The values in the table are not measured but calculated: distance to the site's neighbours and density of states near the Fermi level for 16 point defects in crystals that contain tantalum, obtained with PBE in Quantum ESPRESSO 7.5.

```
crystal,crystal structure,defect,mean distance to neighbours (Å),DOS within 0.4 eV of the Fermi level (states/eV per atom)
TaN,NiAs type,"P-doped, cell of 36 atoms",2.35,0.185
Ta3AlC2,P6_3/mmc,12.5% Zn,2.98,0.220
TaNb3N4,P-6m2,"W-doped, cell of 32 atoms",2.21,0.093
ZrHfTa2Si4,Pmm2,"25% Nb, +2% biaxial strain in the (001) plane",2.88,0.482
ZrTaC2,P4/mmm,"Nb-doped, cell of 32 atoms",2.31,0.265
Ta2NbSiC2,I4mm,"Hf-doped, cell of 30 atoms",2.23,0.335
TaWS4,–,"6.25% Cl, sheet",2.53,0.338
Ba2HfTaO6,P4/mmm,"P-doped, cell of 30 atoms",2.35,0.165
Ta,bcc,6.25% Mn,2.78,1.212
TiTaSi4,F222,25% Nb,2.71,0.292
TaMo2N3,Pmm2,25% Nb,2.21,0.449
TaC,rock salt,"N-doped, cell of 32 atoms",2.30,0.302
TaSiC2,P6_3mc,25% N,1.87,0.358
HfTaNb2C4,Cmmm,6.25% O,2.37,0.303
TaMoN2,P6_3/mmc,25% O,2.35,0.285
TiTaNb4N6,P3m1,16.7% C,2.20,0.370
```

The highest density of states near the Fermi level in the table is that of Ta with 6.25% Mn, at 1.212 states/eV per atom. At the other end stands W-doped TaNb3N4, with 0.093 states/eV per atom. In this table, the distance to the site's neighbours and the density of states near the Fermi level show no clear relation.